For 7 crystals of space group P-4m2, the table gives the density and mean nearest-neighbour distance as calculated with PBE in Quantum ESPRESSO. The mean atomic mass requires no calculation beyond the formula.

\begin{tabular}{lrrr}
\hline
crystal & density (g/cm³) & mean nearest-neighbour distance (Å) & mean atomic mass (u) \\
\hline
HfCoNi & 12.00 & 2.5597 & 99 \\
Zr2In3Au3 & 11.29 & 3.0422 & 140 \\
TiNb2Co8Mo & 8.90 & 2.4845 & 67 \\
Ga4BiN3 & 6.83 & 2.1297 & 66 \\
Lu2TaNbSi4O16 & 6.28 & 1.7197 & 41 \\
Ga2SbN & 5.83 & 2.2255 & 69 \\
KNaPbN2 & 4.55 & 2.4672 & 59 \\
\hline
\end{tabular}

Crystals with a larger mean nearest-neighbour distance mostly have a higher mean atomic mass as well. TiNb2Co8Mo and Ga2SbN run against this tendency. TiNb2Co8Mo has the larger mean nearest-neighbour distance, 2.4845 Å against 2.2255 Å, but its mean atomic mass, 67 u, is lower than the 69 u of Ga2SbN. The mean nearest-neighbour distance ranges from 1.7197 Å for Lu2TaNbSi4O16 to 3.0422 Å for Zr2In3Au3.